Worked example: elastic constant C12, elastic constant C11 and volume per atom of crystals of space group R-3m

For this exercise, 10 crystals of space group R-3m were calculated with MACE-MPA-0 in MACE 0.3.16, and the table gives their elastic constant C12, elastic constant C11 and volume per atom. The mean atomic mass in the table is simply derived from the formula of each crystal.

```
crystal	C12 (GPa)	C11 (GPa)	mean atomic mass (u)	volume per atom (Å³)
TiTaNb2N4	209.06	464.1	59	10.63
CoRuSi4	142.48	197.9	45	14.04
HfTaNb2N4	237.46	438.1	75	11.19
HfTiCN	141.03	490.6	63	11.09
NaLi7O4	41.52	70.8	11	13.75
ZrCdN2	137.12	312.2	58	13.26
CuScO2	76.80	205.4	35	13.12
ZrTaNb2N4	237.66	419.9	64	11.34
Zr2Ta3C5	184.22	591.8	79	11.88
Zn4CdAu2Ir	99.96	159.1	120	15.97
```

The elastic constant C11 ranges from 70.8 GPa for NaLi7O4 up to 591.8 GPa for Zr2Ta3C5. Here the elastic constant C11 and the volume per atom tend to move in opposite directions. Not every pair follows this. Although Zr2Ta3C5 has a higher elastic constant C11 than TiTaNb2N4 (591.8 GPa against 464.1 GPa), its volume per atom is larger (11.88 Å³ against 10.63 Å³). When one element is replaced by the one below it, the elastic constant C11 does not always change the same way (TiTaNb2N4 464.1 GPa, ZrTaNb2N4 419.9 GPa, HfTaNb2N4 438.1 GPa).